Crystals that contain iron compared by formation energy and maximum atomic spin moment

This entry collects the formation energy and maximum atomic spin moment of 9 crystals that contain iron. All values come from PBEsol calculations run in VASP.

```
crystal     structure  formation energy (eV/atom)  max. spin moment of an atom (μB)
MnAl4FeMo6       I4mm                     -0.1354                             0.968
TaFePb2O6        C2/m                     -1.8199                             3.989
Fe2SiGe          P2_1                     -0.3926                             0.963
Fe2NiRu2         I4mm                      0.1310                             2.528
MnFeGe2          P2_1                     -0.1927                             1.930
Ta4FeS8         F-43m                     -0.9501                             3.148
InFe6Si          R-3m                     -0.0776                             2.415
LiFe6Si3Ge        R3m                     -0.3785                             1.559
MnFeNi2P2      Pmn2_1                     -0.6080                             1.884
```

No crystal here exceeds Fe2NiRu2 in formation energy, and none falls below TaFePb2O6, whose value of -1.8199 eV/atom compares with 0.1310 eV/atom for Fe2NiRu2. Whatever the formation energy, the maximum atomic spin moment varies without any evident dependence on it in this set. The calculations leave open whether all of these crystals can be prepared, and some of them exist only as computed structures.